## Crystals of space group P3m1: band gaps

Here we compare band gaps for 9 crystals of space group P3m1. The values come from calculations with r2SCAN+D4, run in VASP. Structure relaxation was done separately, with PBE+D3(BJ). One column is different. The mean atomic mass comes from the formula, not from the calculations.

| crystal | band gap (eV) | mean atomic mass (u) |
|---|---|---|
| BSbP2 | 0.00 | 48.63 |
| AlBiS3 | 1.86 | 66.43 |
| In2PI | 0.00 | 96.88 |
| Ga2InB3N6 | 0.00 | 30.89 |
| Al4Te2SeS | 1.20 | 59.27 |
| Al2Ga2Se3S | 1.42 | 57.80 |
| Bi3Te2Se | 0.29 | 160.19 |
| InBiNF | 0.00 | 89.20 |
| In4TeSeS2 | 0.43 | 91.25 |

Of the crystals listed, 3 contain aluminium. On average their band gap is 1.49 eV, against 0.12 eV for the rest. Mean atomic mass and band gap do not follow each other in any clear way in this set.